The following table gathers calculated values of the density of states near the Fermi level and Poisson's ratio for 13 crystals that contain tungsten. All of them come from r2SCAN calculations carried out in the unnamed plane-wave code.

| crystal | DOS within 0.2 eV of the Fermi level (states/eV per atom) | Poisson's ratio |
|---|---|---|
| WGe2 (P6_222) | 0.244 | 0.2576 |
| ScWO4 (Cmmm) | 0.274 | 0.3142 |
| NbAl6W (Cmmm) | 0.332 | 0.2178 |
| VW2MoC4 (Pmm2) | 0.392 | 0.2383 |
| ZrW3C4 (R-3m) | 0.401 | 0.2680 |
| VW2N3 (P-6m2) | 0.475 | 0.2596 |
| TiWN (Pmn2_1) | 0.481 | 0.2776 |
| AlCuWMo (F-43m) | 0.488 | 0.3824 |
| W2MoN3 (P-6m2) | 0.531 | 0.3228 |
| Ta2IrW (P4/mmm) | 0.584 | 0.3495 |
| TaVWC2 (R3m) | 0.591 | 0.2777 |
| TaRuWMo (F-43m) | 0.693 | 0.3083 |
| Ti2TaW (Heusler) | 1.735 | 0.4172 |

Of the crystals in the table, Ti2TaW has the highest Poisson's ratio, at 0.4172, and NbAl6W the lowest, at 0.2178. As a rule, crystals with a higher density of states near the Fermi level also tend to have a higher Poisson's ratio, though the tendency is not strict.

One exception is VW2N3: its density of states near the Fermi level of 0.475 states/eV per atom is higher than that of ScWO4 (0.274 states/eV per atom), but its Poisson's ratio, 0.2596, is lower than the 0.3142 of ScWO4. Averaged over the 4 crystals that contain tantalum, the Poisson's ratio is 0.3382, compared with 0.2820 for the remaining ones. TiWN and AlCuWMo have almost equal density of states near the Fermi level, 0.481 states/eV per atom and 0.488 states/eV per atom, yet their Poisson's ratio is quite different: 0.2776 for the first and 0.3824 for the second.